Listing of band gap and net spin moment per atom for crystals that contain oxygen

Runs with RPBE in SIESTA give the band gap and net spin moment per atom of 6 crystals that contain oxygen shown below. A prior relaxation with PBEsol supplies the structures used here. The formula alone fixes the mean atomic mass, so no calculation enters that column.

```
crystal            band gap (eV)  mean atomic mass (u)  net moment per atom (μB)
Hf2TiVO8 (P2)               0.00                    49                       0.1
TiNbO4 (I-4m2)              0.00                    34                       0.1
SrRu2PbO6 (I-42m)           0.00                    59                       0.3
NaCrO2 (C2/m)               1.79                    27                       0.0
Mn2SO (P-4m2)               0.55                    39                       0.0
CrHO2 (Cm)                  1.88                    21                       0.0
```

Across the table, net spin moments per atom and band gaps mostly move in opposite directions.